Computed values: minimum direct gap, lattice parameter a and density of crystals with the cubic perovskite structure

Below are the minimum direct gap, lattice parameter a and density of 7 crystals with the cubic perovskite structure. We calculated them with HSE06, using VASP. The mean atomic mass is not a calculated result. It follows directly from the formula.

| crystal | mean atomic mass (u) | minimum direct gap (eV) | a (Å) | density (g/cm³) |
|---|---|---|---|---|
| NaCdF3 | 38.5 | 6.5 | 4.3919 | 3.8 |
| KCdF3 | 41.7 | 6.8 | 4.4281 | 4.0 |
| KNbO3 | 36.0 | 3.6 | 3.9802 | 4.7 |
| RbCdF3 | 51.0 | 6.8 | 4.4569 | 4.8 |
| MgSnO3 | 38.2 | 3.7 | 3.9752 | 5.0 |
| CsCdF3 | 60.5 | 6.5 | 4.5171 | 5.4 |
| SiPbO3 | 56.7 | 4.3 | 3.7013 | 9.3 |

Of all the crystals here, CsCdF3 has the largest lattice parameter a: 4.5171 Å. At the other end sits SiPbO3, with 3.7013 Å. Here lattice parameter a and minimum direct gap mostly rise together. A larger lattice parameter a usually comes with a larger minimum direct gap. KNbO3 and SiPbO3 break the pattern. With 3.9802 Å against 3.7013 Å, KNbO3 has the larger lattice parameter a. Its minimum direct gap of 3.6 eV is smaller than the 4.3 eV of SiPbO3. The series NaCdF3 4.3919 Å, KCdF3 4.4281 Å, RbCdF3 4.4569 Å, CsCdF3 4.5171 Å changes one element at a time, down a single group. The lattice parameter a grows steadily along it. 4 crystals in the table contain cadmium. Their mean lattice parameter a is 4.4485 Å. The rest average 3.8856 Å.